The table gives band gap, volume per atom and density of 17 crystals that contain oxygen. These are calculated values, obtained with MS-PBEl in VASP. Mean atomic mass is included for reference. It is derived from the formula alone.

| crystal | mean atomic mass (u) | band gap (eV) | volume per atom (Å³) | density (g/cm³) |
|---|---|---|---|---|
| YAuO2 (P6_3/mmc) | 79.5 | 2.801 | 16.8 | 7.9 |
| BaZrO3 (cubic perovskite) | 55.3 | 3.509 | 15.1 | 6.1 |
| AgSnBO4 (I-4) | 43.1 | 0.807 | 13.8 | 5.2 |
| CeO2 (fluorite) | 57.4 | 2.079 | 13.5 | 7.1 |
| Hf3SnO8 (Immm) | 65.2 | 3.056 | 12.5 | 8.6 |
| CeSnO4 (P4/nmm) | 53.8 | 1.046 | 12.3 | 7.2 |
| ScTaO4 (Cmmm) | 48.3 | 2.812 | 12.2 | 6.6 |
| AlGa2Ag3O6 (C2/m) | 48.8 | 0.993 | 11.9 | 6.8 |
| ZrSnO4 (I4_1/a) | 45.7 | 3.437 | 11.7 | 6.5 |
| ScZnGaO4 (R3m) | 34.9 | 2.571 | 11.6 | 5.0 |
| AgSiBO4 (I-4) | 30.1 | 2.840 | 11.5 | 4.3 |
| YScV2O8 (I-4) | 30.3 | 2.742 | 11.4 | 4.4 |
| SnO2 (fluorite) | 50.2 | 0.311 | 11.1 | 7.5 |
| Li3Al2GaO6 (Cm) | 20.0 | 1.841 | 10.5 | 3.2 |
| MgVO2 (C2/m) | 26.8 | 1.183 | 9.8 | 4.5 |
| MgO2 (Pa-3) | 18.8 | 4.474 | 9.7 | 3.2 |
| SiO2 (Pa-3) | 20.0 | 4.835 | 7.4 | 4.5 |

YAuO2 has the largest volume per atom in the table, at 16.8 Å³. SiO2 has the smallest, at 7.4 Å³. Sorting by mean atomic mass roughly sorts by volume per atom too. A higher mean atomic mass mostly means a larger volume per atom. An exception: SnO2 has a higher mean atomic mass than AgSnBO4 (50.2 u, 43.1 u), but a smaller volume per atom (11.1 Å³, 13.8 Å³).